This table covers 12 films that contain sodium. For each, it gives the minimum direct gap and ionisation energy. We calculated them with LDA in SIESTA 5.4.2.

```
crystal,crystal structure,film,minimum direct gap (eV),ionisation energy (eV)
NaCl(001),rock salt,14.0 Å,5.23,6.6
Na3Li2Cl5(001),–,"14 Å, Li at the surface",5.08,7.1
NaBiF4(11-20),R-3m,4.0 Å,4.29,6.9
Na2AgCl3(001),–,"8 Å, Na at the surface",3.69,4.5
NaH(110),rock salt,8.5 Å,3.39,3.9
Na3Ag2Cl5(001),–,"14 Å, Ag at the surface",3.03,6.0
NaTlF2(11-20),R-3m,5.2 Å,2.30,4.9
Na2Te(110),antifluorite,10.2 Å,2.29,4.7
NaAlSeS(11-20),R3m,9.0 Å,1.81,4.8
NaSnP(11-20),P6_3mc,3.8 Å,0.76,3.8
Na3P(0001),P6_3/mmc,13.2 Å,0.64,2.4
Na3Bi(0001),P6_3/mmc,9.6 Å,0.23,2.6
```

- In most cases, a higher ionisation energy comes with a larger minimum direct gap.
- NaTlF2(11-20) and Na2AgCl3(001) go against this trend. NaTlF2(11-20) has the higher ionisation energy of the two, 4.9 eV against 4.5 eV. Yet its minimum direct gap is smaller: 2.30 eV against 3.69 eV.
- The 4 crystals that contain chlorine have a mean ionisation energy of 6.0 eV. The others have a mean of 4.2 eV.